For 19 films that contain rubidium we calculated the minimum direct gap, surface energy and electron affinity with PBEsol, using GPAW 26.7.0, and the results are collected in the table below.

```
crystal          crystal structure    film  minimum direct gap (eV)  surface energy (J/m²)  electron affinity (eV)
RbAuTe(001)                   Pmma  21.6 Å                     0.83                  0.098                   2.680
Rb4PdPtC4(010)                C2/m   5.3 Å                     0.85                  0.245                   0.589
Rb2PdC2(11-20)               P-3m1   5.3 Å                     1.23                  0.232                   0.606
RbTlO(100)                  P4/nmm  10.2 Å                     1.28                  0.120                   2.785
Rb2SnBr6(111)                Fm-3m  18.4 Å                     1.30                  0.059                   4.994
Rb2S(010)                     Pnma   5.0 Å                     1.33                  0.159                   0.956
Rb2S3(100)                  Cmc2_1   3.7 Å                     1.82                  0.267                   2.835
RbLaS2(11-20)                 R-3m   8.5 Å                     2.52                  0.629                   1.833
RbInBr4(010)                P2_1/c   7.2 Å                     2.54                  0.103                   3.777
Rb4HCl3(110)                P4/mmm   6.5 Å                     3.12                  0.107                   0.927
RbI(110)                 CsCl type  15.4 Å                     3.20                  0.139                   1.774
Cs5RbCl6(10-10)              P-3m1   4.2 Å                     3.66                  0.210                   1.264
RbK5Cl6(010)                  C2/m   6.7 Å                     4.14                  0.290                   1.544
RbC2N3(100)                   Pbcm   8.6 Å                     4.52                  0.171                   1.748
CsRbCl2(110)                P4/mmm  13.5 Å                     4.61                  0.095                   1.168
RbCl(001)                rock salt   6.5 Å                     4.82                  0.113                   1.223
RbF(001)                 rock salt   8.4 Å                     5.02                  0.161                   0.787
CsRbTiF6(11-20)               P3m1   6.0 Å                     5.06                  0.248                   2.537
CsRbSnF6(11-20)               P3m1   6.2 Å                     5.45                  0.249                   2.374
```

The minimum direct gap does not follow the surface energy in any evident way here. Across the table, the minimum direct gap ranges from 0.83 eV for RbAuTe(001) to 5.45 eV for CsRbSnF6(11-20).